**Crystals with the rutile structure that contain oxygen: lattice parameter c and volume per atom**

Calculations with LAK in VASP gave the lattice parameter c and volume per atom shown here. The set covers 11 crystals with the rutile structure that contain oxygen. The column of mean atomic mass needs no calculation. The formula fixes it.

| crystal | c (Å) | volume per atom (Å³) | mean atomic mass (u) |
|---|---|---|---|
| SiO2 | 2.67 | 7.8 | 20.0 |
| TiO2 | 2.99 | 10.7 | 26.6 |
| RuO2 | 3.16 | 10.8 | 44.4 |
| IrO2 | 3.21 | 11.1 | 74.7 |
| WO2 | 2.69 | 11.2 | 71.9 |
| MoO2 | 3.23 | 11.8 | 42.6 |
| TaO2 | 2.89 | 12.0 | 71.0 |
| SnO2 | 3.23 | 12.3 | 50.2 |
| HfO2 | 3.23 | 12.6 | 70.2 |
| SbO2 | 3.38 | 13.7 | 51.3 |
| PbO2 | 3.45 | 14.6 | 79.7 |

Top of the range in volume per atom: PbO2, 14.6 Å³. Bottom: SiO2, 7.8 Å³. In most cases, where the volume per atom is larger, the lattice parameter c is larger. TaO2 goes against this. Its volume per atom is larger than that of IrO2 (12.0 Å³ against 11.1 Å³). Yet its lattice parameter c is smaller (2.89 Å against 3.21 Å).